Density of states near the Fermi level and lattice parameter a calculated for crystals of space group P-3m1

Here the density of states near the Fermi level and lattice parameter a of 12 crystals of space group P-3m1 are shown. Each value was calculated in VASP 6.6.1, with PBE+D3(BJ) as the method.

| crystal | DOS within 0.2 eV of the Fermi level (states/eV per atom) | a (Å) |
|---|---|---|
| HfTiSe4 | 0.200 | 3.608 |
| TaPtSe2S2 | 0.341 | 3.511 |
| Hf2SnTe6 | 0.334 | 3.958 |
| Al2GaInSe6 | 0.363 | 3.852 |
| Cu2Sb2Se5 | 0.617 | 3.830 |
| TiPtSe2S2 | 0.231 | 3.533 |
| SnTeSe | 0.456 | 3.946 |
| Al3Ag | 0.333 | 2.848 |
| VSnTe4 | 0.700 | 3.880 |
| ZrTiSe2S2 | 0.164 | 3.544 |
| In2Te3 | 0.443 | 4.257 |
| NbSeS | 0.887 | 3.367 |

No clear relation between density of states near the Fermi level and lattice parameter a can be seen in this table. If only the 3 crystals that contain titanium are considered, a mean density of states near the Fermi level of 0.198 states/eV per atom is obtained, compared with 0.497 states/eV per atom for the remaining crystals.